For 6 films that contain phosphorus I have put together the ionisation energy, band gap and electron affinity below. None of these numbers are measured. They come from AM05 calculations run in Quantum ESPRESSO. The crystal structures themselves had been relaxed beforehand with a different method, PBE.

<table>
<tr><th>crystal</th><th>crystal structure</th><th>film</th><th>ionisation energy (eV)</th><th>band gap (eV)</th><th>electron affinity (eV)</th></tr>
<tr><td>Al5As3P2(110)</td><td>–</td><td>10 Å, P at the surface</td><td>5.4</td><td>0.79</td><td>4.571</td></tr>
<tr><td>Al2GaAs2P(010)</td><td>Cm</td><td>10.0 Å</td><td>5.2</td><td>0.84</td><td>4.398</td></tr>
<tr><td>GaBPN(11-20)</td><td>R3m</td><td>9.6 Å</td><td>5.0</td><td>0.87</td><td>4.152</td></tr>
<tr><td>Al2InAs2P(100)</td><td>Imm2</td><td>8.2 Å</td><td>5.2</td><td>1.20</td><td>4.037</td></tr>
<tr><td>AlP(10-10)</td><td>wurtzite</td><td>16.8 Å</td><td>5.6</td><td>1.75</td><td>3.833</td></tr>
<tr><td>Al6As5P(10-10)</td><td>P31m</td><td>12.0 Å</td><td>5.4</td><td>1.55</td><td>3.821</td></tr>
</table>

The electron affinity ranges from 3.821 eV for Al6As5P(10-10) up to 4.571 eV for Al5As3P2(110). There is a tendency for a larger electron affinity to go with a smaller band gap. It is a tendency, not a strict rule. The tendency does not hold for AlP(10-10) and Al6As5P(10-10). Although AlP(10-10) has a larger electron affinity (3.833 eV against 3.821 eV), its band gap (1.75 eV) is larger than that of Al6As5P(10-10) (1.55 eV).